## The formation energy and effective electron mass of crystals of space group P4/mmm

The table covers 18 crystals of space group P4/mmm. For each one it lists the formation energy and effective electron mass, as calculated in the unnamed plane-wave code with PBE. Not every crystal in this list is necessarily one that can be made. Calculations like these do not decide that, and some of the crystals exist only on paper.

| crystal | formation energy (eV/atom) | electron mass (mₑ) |
|---|---|---|
| Cd2AgCCl | 0.2799 | 0.17 |
| ScInN2 | -0.7091 | 0.09 |
| SrZnSn2O6 | -1.4831 | 0.21 |
| TaInSn2O6 | -1.6551 | 0.26 |
| TiSnPb2O6 | -1.7910 | 0.30 |
| Mg2ZrHfO6 | -2.5153 | 0.23 |
| Sr2ZrSnO6 | -2.7061 | 0.32 |
| Ba2ZrSnO6 | -2.7365 | 0.30 |
| NaSr2Ta3O10 | -2.8528 | 0.42 |
| YScAl2O6 | -2.9930 | 0.72 |
| La2YAlO6 | -3.0558 | 0.82 |
| Ba2ScNbO6 | -3.0667 | 0.46 |
| Ca2ZrHfO6 | -3.1441 | 0.53 |
| SrCaHf2O6 | -3.2317 | 0.51 |
| BaCaHf2O6 | -3.2451 | 0.50 |
| Sr2ZrHfO6 | -3.2660 | 0.52 |
| Ba2ZrHfO6 | -3.3043 | 0.53 |
| ZrHfO4 | -3.3600 | 0.89 |

Of all the crystals listed, ZrHfO4 has the largest effective electron mass (0.89 mₑ) and ScInN2 the smallest (0.09 mₑ). In most cases, going to a crystal with a higher formation energy brings a smaller effective electron mass.

A counterexample is YScAl2O6, which has a higher formation energy than BaCaHf2O6 (-2.9930 eV/atom against -3.2451 eV/atom) and still an effective electron mass that is larger (0.72 mₑ against 0.50 mₑ). Going down a group in Mg2ZrHfO6 0.23 mₑ, Ca2ZrHfO6 0.53 mₑ, Sr2ZrHfO6 0.52 mₑ, Ba2ZrHfO6 0.53 mₑ does not give a steady trend in the effective electron mass.